### Crystals that contain rhenium: density of states near the Fermi level, transverse speed of sound, basal-plane product of resistivity and mean free path and c-axis Drude plasma energy

This table covers 6 crystals that contain rhenium. For each crystal it gives the density of states near the Fermi level, transverse speed of sound, basal-plane product of resistivity and mean free path and c-axis Drude plasma energy. The values come from calculations with PBEsol in VASP.

```
crystal            DOS within 0.2 eV of the Fermi level (states/eV per atom)  transverse speed of sound (km/s)  basal-plane product of resistivity and mean free path (×10⁻¹⁶ Ω m²)  c-axis Drude plasma energy (eV)
NiPt2Re (P4/mmm)                                                        1.48                              2.38                                                                  5.0                              6.2
NbRe2 (CdI2 type)                                                       0.81                              2.80                                                                  5.4                              8.2
Pt3Re (I4/mmm)                                                          0.66                              2.68                                                                  6.6                              4.1
Ta2Re3 (R-3m)                                                           0.63                              2.78                                                                  8.2                              6.5
TiTaRe2 (P4mm)                                                          0.49                              2.63                                                                  9.5                              5.5
ReB2 (P6_3/mmc)                                                         0.21                              4.74                                                                 17.3                              8.4
```

As a rule, a higher transverse speed of sound goes with a higher c-axis Drude plasma energy in this table. Compare Pt3Re with NiPt2Re. Pt3Re has a transverse speed of sound of 2.68 km/s, NiPt2Re one of 2.38 km/s. Still, Pt3Re has a lower c-axis Drude plasma energy, with 4.1 eV against 6.2 eV.